# Crystals that contain aluminium, calculated elastic constant C33, elastic constant C11 and elastic constant C13

The table below lists the elastic constant C33, elastic constant C11 and elastic constant C13 of 12 crystals that contain aluminium, all calculated with PET-OMat-S in UPET 0.3.1.

\begin{tabular}{lrrrr}
\hline
crystal & structure & C33 (GPa) & C11 (GPa) & C13 (GPa) \\
\hline
NbAlC2 & R-3m & 417.7 & 473.98 & 131 \\
Al3CoNi & R3m & 192.2 & 165.32 & 71 \\
Al5Co3Ir2 & P-6m2 & 148.0 & 246.24 & 64 \\
Al4AsP2N & R3m & 194.0 & 130.31 & 48 \\
Al4Ni2AgIr & P4/mmm & 167.4 & 248.25 & 142 \\
Ti2AlAs3 & P-6m2 & 156.8 & 142.52 & 82 \\
Al3CuRu2 & P4/mmm & 284.6 & 267.32 & 96 \\
AlGaAsP3 & P3m1 & 89.7 & 94.27 & 32 \\
Mn4Al5Co & P4/mmm & 184.6 & 305.19 & 104 \\
Al7Ni & P-6m2 & 117.2 & 125.63 & 60 \\
AlFeBi2O6 & R-3 & 212.1 & 252.95 & 48 \\
La2AlGaNi8 & P-6m2 & 248.5 & 182.79 & 82 \\
\hline
\end{tabular}

Where the elastic constant C13 is higher, the elastic constant C11 is mostly higher as well, though not in every case. It does not hold for Ti2AlAs3 against AlFeBi2O6: elastic constant C13 82 GPa against 48 GPa, but elastic constant C11 142.52 GPa against 252.95 GPa, so the elastic constant C11 of Ti2AlAs3 is lower. Splitting the table, the 3 crystals that contain arsenic average 54 GPa in elastic constant C13, and the rest average 89 GPa.